This table holds 6 films that contain platinum. Its columns give the maximum atomic spin moment, density of states near the Fermi level and work function. All values came from BLYP calculations in SIESTA. A prior relaxation with PBEsol supplied the crystal structures.

```
crystal         crystal structure   film  max. spin moment of an atom (μB)  DOS within 0.2 eV of the Fermi level (states/eV per atom)  work function (eV)
CoNiPt2(110)                 Pmmm  8.6 Å                              1.92                                                      1.198                4.75
VPt3(111)              Cu3Au type  8.9 Å                              1.43                                                      1.183                4.73
FeNi2Pt(110)                 Imma  4.2 Å                              3.04                                                      1.056                4.71
FeCoPt2(110)                 Pmmm  4.3 Å                              3.12                                                      1.060                4.66
MnFe3NiPt(110)               P4mm  5.4 Å                              3.78                                                      1.154                4.12
NiCu2Pt(010)                   Cm  6.6 Å                              0.58                                                      0.918                4.09
```

The density of states near the Fermi level was highest for CoNiPt2(110) (1.198 states/eV per atom) and lowest for NiCu2Pt(010) (0.918 states/eV per atom). A higher density of states near the Fermi level generally went with a larger work function. This was a tendency, not a strict rule. An exception appeared with MnFe3NiPt(110). Its density of states near the Fermi level of 1.154 states/eV per atom exceeded the 1.056 states/eV per atom of FeNi2Pt(110). Its work function of 4.12 eV was nonetheless smaller than that of FeNi2Pt(110), which was 4.71 eV.